The data set covers 8 crystals that contain tellurium. For each of them it gives the formation energy, maximum zone-centre phonon frequency without LO shift, density and mean nearest-neighbour distance, calculated with SevenNet-0 using SevenNet 0.13.0.

```
crystal,structure,formation energy (eV/atom),"max. phonon at Γ, no LO shift (cm⁻¹)",density (g/cm³),mean nearest-neighbour distance (Å)
Nd2TeS2,P-3m1,-1.90,221,5.48,2.912
Zn2TeSe,Pmn2_1,-0.59,182,5.28,2.543
Be7HgTe8,Pm,-0.35,463,5.52,2.465
AlCuTe2,Pmn2_1,-0.32,326,5.10,2.583
HgPb3Te4,R3m,-0.30,127,6.23,3.028
KTeCN,Pbcm,-0.23,1937,3.10,1.892
NiCu2Te3,P-6m2,-0.01,223,6.35,2.513
Hg4TeSeS2,Pmmm,0.02,154,9.04,2.850
```

Of all entries, KTeCN has the highest maximum zone-centre phonon frequency without LO shift (1937 cm⁻¹) and HgPb3Te4 the lowest (127 cm⁻¹). On the whole, maximum zone-centre phonon frequency without LO shift and mean nearest-neighbour distance move in opposite directions: where the maximum zone-centre phonon frequency without LO shift is higher, the mean nearest-neighbour distance tends to be smaller. Against this tendency, Nd2TeS2 has a higher maximum zone-centre phonon frequency without LO shift than Zn2TeSe (221 cm⁻¹ against 182 cm⁻¹) but a larger mean nearest-neighbour distance (2.912 Å against 2.543 Å).